### Volume per atom, formation energy, bulk modulus and Young's modulus for a set of crystals that contain tin

The table below lists the volume per atom, formation energy, bulk modulus and Young's modulus of 8 crystals that contain tin, all calculated with r2SCAN+rVV10 in the unnamed code.

```
crystal      structure  volume per atom (Å³)  formation energy (eV/atom)  bulk modulus (GPa)  Young's modulus (GPa)
Ge3Sn5Te4           Cm                32.655                        0.03                32.9                     39
CdSn2Se2S         P3m1                24.588                       -0.52                60.2                     66
VMnSn2Se8          P-1                23.502                       -0.55                37.1                     44
LuSc3Au4Sn4      P-43m                22.609                       -0.87               103.1                    134
Ca3SnO           Pm-3m                22.096                       -1.85                62.2                    124
Si3Ge2SnC6       P-62m                15.636                        0.66                86.8                    121
Ca2SnO4           Pbam                12.895                       -2.80               136.1                    185
HfAl2SnO6       P4/mmm                 9.952                       -2.73               219.3                    336
```

Of the crystals in the table, Si3Ge2SnC6 has the highest formation energy, at 0.66 eV/atom, and Ca2SnO4 has the lowest, at -2.80 eV/atom. In most cases, a crystal whose formation energy is higher has a lower Young's modulus. Compared with VMnSn2Se8, Si3Ge2SnC6 has the higher formation energy (0.66 eV/atom against -0.55 eV/atom), yet its Young's modulus of 121 GPa is higher than the 44 GPa of VMnSn2Se8. The 3 crystals that contain oxygen have a mean formation energy of -2.46 eV/atom, while the rest have a mean of -0.25 eV/atom.